# Formation energy, density and volume per atom across crystals of space group C2/m

Here we have 6 crystals of space group C2/m, and for each one the formation energy, density and volume per atom were calculated with r2SCAN, using VASP.

<table>
<tr><th>crystal</th><th>formation energy (eV/atom)</th><th>density (g/cm³)</th><th>volume per atom (Å³)</th></tr>
<tr><td>In2Ge2O7</td><td>−1.87</td><td>5.64</td><td>13.04</td></tr>
<tr><td>Ti3TaMn4</td><td>−0.08</td><td>8.48</td><td>13.33</td></tr>
<tr><td>TiNbRe2</td><td>−0.31</td><td>13.66</td><td>15.59</td></tr>
<tr><td>Ti2Mo3</td><td>−0.07</td><td>8.03</td><td>15.86</td></tr>
<tr><td>TaW2Mo</td><td>−0.09</td><td>16.39</td><td>16.33</td></tr>
<tr><td>Ta10NbV</td><td>0.02</td><td>15.24</td><td>17.74</td></tr>
</table>

If you run down the column, Ta10NbV has the largest volume per atom at 17.74 Å³, and In2Ge2O7 has the smallest at 13.04 Å³. Looking across the table, a higher density tends to come with a larger volume per atom. An exception is Ti3TaMn4: its density is higher than that of Ti2Mo3 (8.48 g/cm³ against 8.03 g/cm³), yet its volume per atom is smaller (13.33 Å³ against 15.86 Å³). Density comes straight from two numbers: the mean atomic mass divided by the volume per atom. Taking the mass in u and the volume in Å³, we multiply by 1.6605 to get g/cm³.